Crystals that contain arsenic: densities of states near the Fermi level

The densities of states near the Fermi level given here for 16 crystals that contain arsenic are computed values. They come from WC calculations carried out with FLEUR. Before these calculations, all structures had been relaxed with PBE. The mean atomic mass is derived from the formula of each crystal. It is not an output of the calculations.

```
crystal     structure  DOS within 0.2 eV of the Fermi level (states/eV per atom)  mean atomic mass (u)
AlAs        rock salt                                                      0.418                 50.95
AlGa3As2N2       P3m1                                                      0.149                 51.75
ScAlAs2          R-3m                                                      0.194                 55.45
Li2PbAsN       P4/mmm                                                      0.577                 62.00
VAs         NiAs type                                                      0.730                 62.93
Ga4As3N          Cmmm                                                      0.455                 64.71
GaInAsN          P3m1                                                      0.318                 68.37
In3AsPN          P3m1                                                      0.123                 77.39
AlGa3Sb3As       P3m1                                                      0.042                 84.54
Ga4Sb3As         P3m1                                                      0.041                 89.89
Ag4AsI         I4/mmm                                                      0.373                105.55
AlInBiAs         P3m1                                                      0.173                106.43
Sn4As          I4/mmm                                                      0.565                109.95
LuYBiAs           R3m                                                      0.186                136.94
Hg3As2          Pn-3m                                                      0.526                150.32
Bi4As          I4/mmm                                                      0.663                182.17
```

Density of states near the Fermi level and mean atomic mass show no clear relation in this table. Calculations of this kind do not show whether all of these crystals can be made. Some of them exist only on paper.